The values below are calculated, not measured. They give the density of states near the Fermi level, basal-plane Drude plasma energy and Fermi velocity of 6 crystals that contain barium, from PBEsol runs in VASP 6.6.1. Unlike the other columns, the mean atomic mass follows directly from the formula.

<table>
<tr><th>crystal</th><th>DOS within 0.2 eV of the Fermi level (states/eV per atom)</th><th>basal-plane Drude plasma energy (eV)</th><th>mean Fermi velocity (×10⁵ m/s)</th><th>mean atomic mass (u)</th></tr>
<tr><td>BaHg (CsCl type)</td><td>0.685</td><td>5.1</td><td>6.79</td><td>169.0</td></tr>
<tr><td>BaTaSe2 (P-6m2)</td><td>0.495</td><td>4.9</td><td>4.75</td><td>119.1</td></tr>
<tr><td>BaPtSn (P-6m2)</td><td>0.805</td><td>4.7</td><td>4.24</td><td>150.4</td></tr>
<tr><td>BaCdPt (P-6m2)</td><td>0.363</td><td>4.1</td><td>5.66</td><td>148.3</td></tr>
<tr><td>BaAlSi (P-6m2)</td><td>0.583</td><td>3.9</td><td>4.14</td><td>64.1</td></tr>
<tr><td>Ba2N (R-3m)</td><td>0.667</td><td>2.6</td><td>2.79</td><td>96.2</td></tr>
</table>

The basal-plane Drude plasma energy ranges from 2.6 eV for Ba2N to 5.1 eV for BaHg. Crystals with a higher basal-plane Drude plasma energy mostly have a higher Fermi velocity as well. There are exceptions. BaCdPt and BaTaSe2 are a counterexample. With 4.9 eV against 4.1 eV, BaTaSe2 has the higher basal-plane Drude plasma energy. But its Fermi velocity is lower: 4.75 ×10⁵ m/s, against 5.66 ×10⁵ m/s for BaCdPt.